# Table of formation energy and refractive index for crystals of three elements

For 7 crystals of three elements, formation energy and refractive index were calculated with PBE using VASP. The results are listed below.

```
crystal,formation energy (eV/atom),long-wavelength refractive index
KLiF2 (I-42d),-2.80,1.398
HfSiO4 (F-43m),-3.09,1.494
Cs4BaBr6 (R-3c),-2.00,1.626
CaSeO4 (I4_1/a),-1.64,1.820
GeSiO3 (Amm2),-1.87,2.136
NaTaO3 (Amm2),-2.65,2.255
Tl2BrCl (P4/mmm),-0.95,2.324
```

Refractive index generally follows formation energy: crystals whose formation energy is higher mostly have a higher refractive index. Compare CaSeO4 and NaTaO3: CaSeO4 has the higher formation energy (-1.64 eV/atom, -2.65 eV/atom), yet its refractive index of 1.820 is lower than that of NaTaO3, 2.255. Values of formation energy range from -3.09 eV/atom for HfSiO4 to -0.95 eV/atom for Tl2BrCl.